Listed below are 8 crystals that contain tungsten together with their band gaps. The values come from PBEsol calculations performed in ABINIT. The crystal structures used here had previously been relaxed with PBE+D3(BJ). The mean atomic mass given in the table is derived from the composition alone.

| crystal | structure | mean atomic mass (u) | band gap (eV) |
|---|---|---|---|
| WS2 | R3m | 82.65 | 0.85 |
| WS2 | P6_3/mmc | 82.65 | 0.83 |
| W3MoS8 | P-6m2 | 75.33 | 0.78 |
| WMoTe4 | Cm | 131.70 | 0.64 |
| NbWS4 | Pm | 67.50 | 0.00 |
| WS2 | CdI2 type | 82.65 | 0.00 |
| NbW3S8 | Imm2 | 75.08 | 0.00 |
| NbWSe2S2 | Pm | 83.13 | 0.00 |

Splitting the table by whether the crystals contain niobium gives mean band gaps of 0.00 eV for those 3 and 0.62 eV for the rest. In this set of crystals, the mean atomic mass shows no clear dependence on the band gap.